Computed change in volume per atom and maximum gap near the Fermi level of selected point defects in crystals that contain fluorine

Using PBEsol in VASP 6.6.1, I worked out the change in volume per atom and maximum gap near the Fermi level for 8 point defects in crystals that contain fluorine, and these calculated values make up the table below.

```
crystal  crystal structure                      defect  change in volume (%)  max. gap near the Fermi level (eV)
SrZnPF              P4/nmm  Ge-doped, cell of 32 atoms                   0.9                                0.47
CrF3                  R-3c                    12.5% Zn                   0.7                                1.01
SnF2              P4_12_12                      25% In                  -2.5                                1.54
CsCdF3    cubic perovskite  Cu-doped, cell of 40 atoms                  -2.4                                2.01
Cs2PtF6              P-3m1                    16.7% Sr                  -1.9                                2.12
LiNbF6                 R-3                     4.17% O                  -0.7                                3.24
KMgF3     cubic perovskite  Sb-doped, cell of 40 atoms                   8.1                                4.69
RbYF4                 R-3m  Lu-doped, cell of 24 atoms                  -1.3                                7.01
```

The change in volume per atom and the maximum gap near the Fermi level do not appear to be related in any obvious way here.